**Calculated maximum atomic spin moment and mean nearest-neighbour distance of crystals of space group P-6m2**

Listed here are 11 crystals of space group P-6m2 together with their maximum atomic spin moment and mean nearest-neighbour distance. The calculations used PBE as implemented in the unnamed plane-wave code.

| crystal | max. spin moment of an atom (μB) | mean nearest-neighbour distance (Å) |
|---|---|---|
| ZnCuO2 | 0.1 | 2.018 |
| Sc2Ni2N3Cl3 | 1.1 | 2.149 |
| TiTaN2 | 0.4 | 2.193 |
| La2MoN2O2 | 0.6 | 2.237 |
| FeCu2Se3 | 2.9 | 2.392 |
| ZnCo4Pb | 1.7 | 2.408 |
| Fe2SiSn | 1.3 | 2.436 |
| Mn2PCl | 3.6 | 2.513 |
| Mn2AsCl | 3.9 | 2.619 |
| Mn2SbCl | 4.0 | 2.776 |
| Mn2BiCl | 4.1 | 2.847 |

As a rule, the entries with a larger maximum atomic spin moment are also those with a larger mean nearest-neighbour distance. The trend does not hold for FeCu2Se3 and Fe2SiSn. Although the maximum atomic spin moment of FeCu2Se3 is larger (2.9 μB versus 1.3 μB), its mean nearest-neighbour distance is smaller (2.392 Å versus 2.436 Å).

At the top of the range in maximum atomic spin moment stands Mn2BiCl with 4.1 μB. At the bottom stands ZnCuO2 with 0.1 μB. In Mn2PCl 3.6 μB, Mn2AsCl 3.9 μB, Mn2SbCl 4.0 μB, Mn2BiCl 4.1 μB, only one element changes, going down a group, and the maximum atomic spin moment increases every time.